Films that contain hafnium: work function and density of states near the Fermi level

Here we collect the work function and density of states near the Fermi level of 13 films that contain hafnium. The values come from calculations with vdW-DF-C09, run in SIESTA 5.4.2. All structures were first relaxed with PBEsol. The calculations here used those structures.

| crystal | crystal structure | film | work function (eV) | DOS within 0.2 eV of the Fermi level (states/eV per atom) |
|---|---|---|---|---|
| HfTiSi4(010) | Amm2 | 3.6 Å | 4.480 | 1.11 |
| HfMoN2(11-20) | P-6m2 | 5.9 Å | 3.746 | 0.90 |
| Hf5Sn6Sb4(0001) | – | 13 Å, Sb at the surface | 4.165 | 0.69 |
| Hf5Sn6Pb4(0001) | – | 13 Å, Pb at the surface | 3.861 | 0.67 |
| Hf5In4Sn6(0001) | – | 13 Å, In at the surface | 3.697 | 0.62 |
| Hf4Al2CN(11-20) | P-3m1 | 8.0 Å | 2.911 | 0.61 |
| HfSn2(0001) | – | 13 Å, Sn at the surface | 3.900 | 0.56 |
| Zr2HfN3(10-10) | P-3m1 | 8.3 Å | 3.367 | 0.50 |
| ZrHfN2(11-20) | P-6m2 | 9.4 Å | 3.319 | 0.50 |
| HfNb2CN2(10-10) | P-3m1 | 5.5 Å | 3.951 | 0.48 |
| ZrHfAs4(100) | Pmn2_1 | 5.5 Å | 4.514 | 0.43 |
| HfGa2(001) | I4_1/amd | 6.3 Å | 3.976 | 0.40 |
| HfN(10-10) | NiAs type | 10.8 Å | 3.245 | 0.37 |

- The lowest density of states near the Fermi level belongs to HfN(10-10) (0.37 states/eV per atom). The highest belongs to HfTiSi4(010) (1.11 states/eV per atom).
- There is no clear trend between the work function and the density of states near the Fermi level among these crystals.
- The work function of HfTiSi4(010) (4.480 eV) is close to that of ZrHfAs4(100) (4.514 eV). The density of states near the Fermi level is not. It is 1.11 states/eV per atom for HfTiSi4(010) and 0.43 states/eV per atom for ZrHfAs4(100).